For 10 films with (10-10) faces, the ionisation energy, electron affinity and band gap were computed at the PBEsol level in GPAW and are listed here. All calculations started from structures that had been relaxed with r2SCAN.

| crystal | crystal structure | film | ionisation energy (eV) | electron affinity (eV) | band gap (eV) |
|---|---|---|---|---|---|
| BN(10-10) | wurtzite | 4.4 Å | 5.741 | 1.4 | 4.38 |
| MgCd5SeS5(10-10) | P31m | 6.2 Å | 6.185 | 4.0 | 2.15 |
| CsCdBr3(10-10) | P6_3/mmc | 6.6 Å | 5.783 | 2.6 | 3.19 |
| ZnSe(10-10) | wurtzite | 10.4 Å | 5.709 | 4.0 | 1.70 |
| ZnHgS2(10-10) | P6_3mc | 3.4 Å | 5.499 | 4.1 | 1.41 |
| KAlMo2O8(10-10) | P-3m1 | 4.9 Å | 6.271 | 5.9 | 0.40 |
| ZnO(10-10) | wurtzite | 11.4 Å | 5.818 | 5.0 | 0.86 |
| SiC(10-10) | P6_3mc | 5.4 Å, H-capped | 4.988 | 1.8 | 3.16 |
| Cd3TeSe2(10-10) | P6_3mc | 3.8 Å | 5.360 | 3.7 | 1.69 |
| HgSe(10-10) | P3_121 | 9.8 Å | 5.829 | 4.6 | 1.24 |

The electron affinity and the band gap mostly moved in opposite directions: where the electron affinity was larger, the band gap was usually smaller. The trend did not hold for MgCd5SeS5(10-10) and Cd3TeSe2(10-10): MgCd5SeS5(10-10) had the larger electron affinity (4.0 eV, against 3.7 eV for Cd3TeSe2(10-10)), but its band gap, 2.15 eV, was larger than that of Cd3TeSe2(10-10), 1.69 eV. The band gap was largest for BN(10-10) (4.38 eV) and smallest for KAlMo2O8(10-10) (0.40 eV).